## Calculated density and volume per atom of crystals of two elements

Below are the density and volume per atom of 16 crystals of two elements. They come from r2SCAN calculations in VASP. The mean atomic mass follows directly from the composition. It is not computed.

```
crystal,structure,mean atomic mass (u),density (g/cm³),volume per atom (Å³)
ScC2,P6/mmm,23.0,4.53,8.42
CrN,I4/mmm,33.0,6.09,9.00
NiSi,C2/c,43.4,6.47,11.14
NiSi,C2,43.4,6.46,11.15
NiS,P4_2/m,45.4,5.23,14.41
NbSi2,Cmcm,49.7,5.50,14.99
AlSe,I4/mmm,53.0,4.38,20.08
BiF3,Fm-3m,66.5,9.49,11.63
WP2,C2/m,81.9,9.25,14.71
NbMo,Cmmm,94.4,9.41,16.67
PbS,zinc blende,119.6,5.52,35.99
TaCu,P4/nmm,122.2,13.49,15.05
Ta2Al,P4_2/mnm,129.6,12.67,16.99
TaRu,R-3m,141.0,14.43,16.23
TlSe,NiAs type,141.7,8.55,27.52
Hg3Sb,Fm-3m,180.9,11.73,25.61
```

PbS has the largest volume per atom, 35.99 Å³. ScC2 has the smallest volume per atom, 8.42 Å³. A trend links the two properties. When the volume per atom is larger, the mean atomic mass is usually higher as well. An exception is AlSe. Its volume per atom of 20.08 Å³ is larger than the 15.05 Å³ of TaCu. Its mean atomic mass of 53.0 u is lower than the 122.2 u of TaCu. With similar volumes per atom of 14.99 Å³ and 15.05 Å³, NbSi2 and TaCu still differ in mean atomic mass, at 49.7 u and 122.2 u.